Listed below are 8 germanium-doped crystals that contain arsenic together with their substitution energy and change in volume per atom. These values were obtained from calculations with PBEsol performed in VASP.

```
crystal      crystal structure                      defect  substitution energy (eV)  change in volume (%)
GaIn2SbAs2                P3m1  Ge-doped, cell of 24 atoms                       0.5                 -0.62
In3SbAs2                  P3m1  Ge-doped, cell of 24 atoms                       0.5                 -1.88
Al2SbAs                    R3m  Ge-doped, cell of 28 atoms                       0.6                 -1.81
TaAs                    I4_1md  Ge-doped, cell of 36 atoms                       0.8                 -0.04
GaInAs2                   P3m1  Ge-doped, cell of 36 atoms                       1.1                 -0.05
GaAlAs2                   P3m1  Ge-doped, cell of 36 atoms                       1.2                  0.53
Al5GaSb2As4                 Cm  Ge-doped, cell of 24 atoms                       1.4                  0.95
Ga4AsP3                    R3m  Ge-doped, cell of 32 atoms                       1.5                  0.81
```

The change in volume per atom and the substitution energy tended to rise together: where the change in volume per atom was larger, the substitution energy was usually higher as well. An exception to this tendency was Ge-doped GaIn2SbAs2: its change in volume per atom was larger than that of Ge-doped Al2SbAs (-0.62 % against -1.81 %), yet its substitution energy was lower (0.5 eV against 0.6 eV).